Tabulated are calculated maximum atomic spin moment, maximum gap near the Fermi level, change in volume per atom and substitution energy (HSE06, the unnamed code) for 12 point defects in crystals that contain gallium.

```
crystal     crystal structure                      defect  max. spin moment of an atom (μB)  max. gap near the Fermi level (eV)  change in volume (%)  substitution energy (eV)
Ga2Te5                   I4/m  Pb-doped, cell of 56 atoms                             0.120                               0.646                 1.229                       1.2
MgGa2SiN4               I-42m  Cd-doped, cell of 40 atoms                             0.149                               3.259                 1.896                       4.4
YGaO3                    Pnma  Zn-doped, cell of 40 atoms                             0.205                               4.581                 0.580                       3.6
Mg2GaCuSe4              I-42m   I-doped, cell of 40 atoms                             0.258                               1.483                 2.393                       1.8
Ga2S3                      Cc  Sb-doped, cell of 40 atoms                             0.336                               1.207                 2.127                       2.4
Ga2TeSe2               I4_1md  Bi-doped, cell of 30 atoms                             0.364                               1.308                 0.117                       1.3
Ga2TeS2                I4_1md  Bi-doped, cell of 40 atoms                             0.364                               1.568                 0.135                       1.3
ZnGa2O4                spinel  Se-doped, cell of 28 atoms                             0.368                               2.038                 3.023                       7.0
Ca2Ga2O5                 Ima2   P-doped, cell of 36 atoms                             0.380                               1.812                 6.937                       6.9
ZnGa2S4                 P-42m  As-doped, cell of 28 atoms                             0.424                               1.549                 1.563                       2.0
InGaZnO4                  R3m  Fe-doped, cell of 49 atoms                             4.083                               2.774                 0.262                       0.6
MnGa2Se4                  I-4  Cr-doped, cell of 35 atoms                             4.562                               1.919                 0.257                       0.9
```

Substitution energy and maximum atomic spin moment show no clear relation in this table. The defects are neutral, and their energies refer to atoms exchanged with the pure elements.